The maximum zone-centre phonon frequency without LO shift and Fermi velocity of 7 crystals that contain zirconium were computed at the PBE level with GPAW. The table below gives the results.

```
crystal,structure,"max. phonon at Γ, no LO shift (cm⁻¹)",mean Fermi velocity (×10⁵ m/s)
ZrHf3,P-6m2,129,3.36
ZrTe,WC type,200,2.73
ZrSiGe2,Amm2,319,4.41
ZrZn3,Cu3Au type,212,4.25
ZrW2Mo,P2/m,254,4.91
Zr2BC,R-3m,603,5.49
ZrGa,WC type,228,3.30
```

The Fermi velocity mostly rose with the maximum zone-centre phonon frequency without LO shift across the table. An exception appeared between ZrTe and ZrHf3. The maximum zone-centre phonon frequency without LO shift was 200 cm⁻¹ for ZrTe and 129 cm⁻¹ for ZrHf3, but the Fermi velocity was 2.73 ×10⁵ m/s and 3.36 ×10⁵ m/s, so the Fermi velocity of ZrTe was lower.